Calculated maximum zone-centre phonon frequency without LO shift, density, Poisson's ratio and refractive index for crystals that contain lutetium

This table covers 11 crystals that contain lutetium. It gives their maximum zone-centre phonon frequency without LO shift, density, Poisson's ratio and refractive index, calculated with PBEsol. The program was VASP.

| crystal | structure | max. phonon at Γ, no LO shift (cm⁻¹) | density (g/cm³) | Poisson's ratio | long-wavelength refractive index |
|---|---|---|---|---|---|
| RbLuF4 | R-3m | 476 | 5.874 | 0.289 | 1.510 |
| LuGaO3 | Cm | 785 | 5.968 | 0.274 | 1.821 |
| LuYO3 | R32 | 591 | 7.461 | 0.307 | 2.070 |
| LuScO3 | R3m | 624 | 6.958 | 0.334 | 2.077 |
| LuGaO3 | R3c | 644 | 8.759 | 0.305 | 2.081 |
| LuYO3 | P2_1/m | 602 | 8.153 | 0.359 | 2.107 |
| LuTaO4 | I-4m2 | 707 | 8.320 | 0.384 | 2.113 |
| LuTaO4 | Cmmm | 815 | 9.254 | 0.304 | 2.252 |
| LuYV2O8 | I-4 | 827 | 5.976 | 0.327 | 2.286 |
| LuAlP2 | P3m1 | 400 | 4.500 | 0.422 | 2.892 |
| LuScInN3 | Imm2 | 540 | 8.502 | 0.241 | 3.098 |

In this table the refractive index and the Poisson's ratio show no clear relation. The highest Poisson's ratio belongs to LuAlP2, at 0.422. The lowest Poisson's ratio belongs to LuScInN3, at 0.241.